### Crystals of space group R3m that contain oxygen: bulk modulus, minimum optical phonon frequency and elastic constant C13

Below are 12 crystals of space group R3m that contain oxygen with their bulk modulus, minimum optical phonon frequency and elastic constant C13. The values come from SevenNet-l3i5+D3(BJ) calculations in SevenNet.

| crystal | bulk modulus (GPa) | min. optical phonon at Γ (cm⁻¹) | C13 (GPa) |
|---|---|---|---|
| MgZn3CdO5 | 127 | 38 | 91.1 |
| ZnGaTlO4 | 148 | 70 | 117.7 |
| ZrHfPb2O6 | 129 | -94 | 84.0 |
| ScInO3 | 151 | 107 | 81.8 |
| ScZnTlO4 | 135 | 65 | 88.5 |
| MgCd4O5 | 105 | 30 | 86.2 |
| ZnSnO3 | 152 | 114 | 127.8 |
| CeZrS2O2 | 47 | 80 | 25.9 |
| ZnInTlO4 | 129 | 59 | 93.1 |
| LuScO3 | 162 | 114 | 113.9 |
| MgScGaO4 | 156 | 117 | 110.2 |
| ScZn3GaO6 | 151 | 56 | 88.5 |

Crystals with a higher bulk modulus mostly have a higher minimum optical phonon frequency as well. ScZn3GaO6 and CeZrS2O2 go against this: ScZn3GaO6 has the higher bulk modulus (151 GPa against 47 GPa), yet its minimum optical phonon frequency is lower (56 cm⁻¹ against 80 cm⁻¹). Splitting the table, the 5 crystals that contain scandium average 151 GPa in bulk modulus, while the others average 120 GPa.

In the table of phonon frequencies, a negative entry denotes an imaginary frequency, and this indicates that the structure is not stable in this form.